The table lists the volume per atom and net spin moment per atom of 12 crystals of space group P4/mmm that contain nickel, all calculated with PBE in VASP.

```json
[
  {"crystal": "Mn4FeNi5", "volume per atom (Å³)": 12.3, "net moment per atom (μB)": 2.12},
  {"crystal": "MnCo2Ni2Pt2Ru", "volume per atom (Å³)": 12.9, "net moment per atom (μB)": 1.11},
  {"crystal": "FeNi6Pt", "volume per atom (Å³)": 11.7, "net moment per atom (μB)": 0.85},
  {"crystal": "Ba2CoNiO5", "volume per atom (Å³)": 13.7, "net moment per atom (μB)": 0.49},
  {"crystal": "MnGa2Ni9", "volume per atom (Å³)": 11.3, "net moment per atom (μB)": 0.45},
  {"crystal": "NiRh", "volume per atom (Å³)": 12.5, "net moment per atom (μB)": 0.36},
  {"crystal": "CoNiSn2", "volume per atom (Å³)": 16.0, "net moment per atom (μB)": 0.12},
  {"crystal": "HfAl3Ni12", "volume per atom (Å³)": 11.6, "net moment per atom (μB)": 0.12},
  {"crystal": "VGa2Ni9", "volume per atom (Å³)": 11.3, "net moment per atom (μB)": 0.00},
  {"crystal": "Y2Ga8Ni", "volume per atom (Å³)": 18.4, "net moment per atom (μB)": 0.00},
  {"crystal": "VNi15Si4", "volume per atom (Å³)": 10.8, "net moment per atom (μB)": 0.00},
  {"crystal": "FeNiSi4", "volume per atom (Å³)": 13.1, "net moment per atom (μB)": 0.00}
]
```

The net spin moment per atom and the volume per atom appeared unrelated across the table. The 3 crystals that contain manganese had a mean net spin moment per atom of 1.23 μB, the others one of 0.22 μB.